Calculated lattice parameter c, heat capacity at 300 K and lattice parameter b for crystals of space group Pmma

The table lists the lattice parameter c, heat capacity at 300 K and lattice parameter b of 10 crystals of space group Pmma, calculated with PBEsol in VASP.

```
crystal   c (Å)  isobaric heat capacity at 300 K (J/(K·mol of atoms))   b (Å)
IrMo     4.7991                                                 24.26  2.7466
MgCd     5.1871                                                 25.19  3.2053
VPt      4.7439                                                 24.37  2.6683
TaPt     4.9782                                                 25.00  2.7757
PtMo     4.9131                                                 24.35  2.7177
NbPt     4.9932                                                 24.71  2.7684
CdAu     4.9471                                                 26.27  3.0641
IrW      4.8102                                                 24.50  2.7586
PtRe     4.8388                                                 24.91  2.7251
PtW      4.9284                                                 24.66  2.7338
```

IrMo shows the lowest heat capacity at 300 K, 24.26 J/(K·mol of atoms), and CdAu the highest, 26.27 J/(K·mol of atoms). Crystals with a larger lattice parameter b mostly have a higher heat capacity at 300 K as well. Compare IrW with PtRe: IrW has the larger lattice parameter b (2.7586 Å versus 2.7251 Å) but the lower heat capacity at 300 K (24.50 J/(K·mol of atoms) versus 24.91 J/(K·mol of atoms)). The tendency fails again for IrMo against VPt. With 2.7466 Å, IrMo has a larger lattice parameter b than VPt with 2.6683 Å, while its heat capacity at 300 K, 24.26 J/(K·mol of atoms), is lower than the 24.37 J/(K·mol of atoms) of VPt. VPt 24.37 J/(K·mol of atoms), NbPt 24.71 J/(K·mol of atoms), TaPt 25.00 J/(K·mol of atoms): each step moves one element down its group, and each step raises the heat capacity at 300 K.